Below are the volume per atom, bulk modulus and density for 9 crystals with the fcc structure. I computed every value with optB88-vdW in VASP 6.6.1.

| crystal | volume per atom (Å³) | bulk modulus (GPa) | density (g/cm³) |
|---|---|---|---|
| Hf | 22.1 | 106.6 | 13.4 |
| Rh | 14.0 | 260.3 | 12.2 |
| Pd | 15.2 | 174.7 | 11.6 |
| Ag | 17.6 | 97.8 | 10.2 |
| Ni | 10.8 | 199.4 | 9.0 |
| Cu | 11.9 | 140.2 | 8.9 |
| Zr | 22.9 | 93.3 | 6.6 |
| Ti | 17.0 | 112.2 | 4.7 |
| Al | 16.6 | 69.4 | 2.7 |

The bulk modulus and the volume per atom tend to move in opposite directions in this table, although a few rows break the pattern. Hf and Al do not fit the trend: bulk modulus 106.6 GPa against 69.4 GPa, yet volume per atom 22.1 Å³ against 16.6 Å³, so the volume per atom of Hf is larger. Rh has the highest bulk modulus in the table (260.3 GPa), and Al has the lowest bulk modulus (69.4 GPa).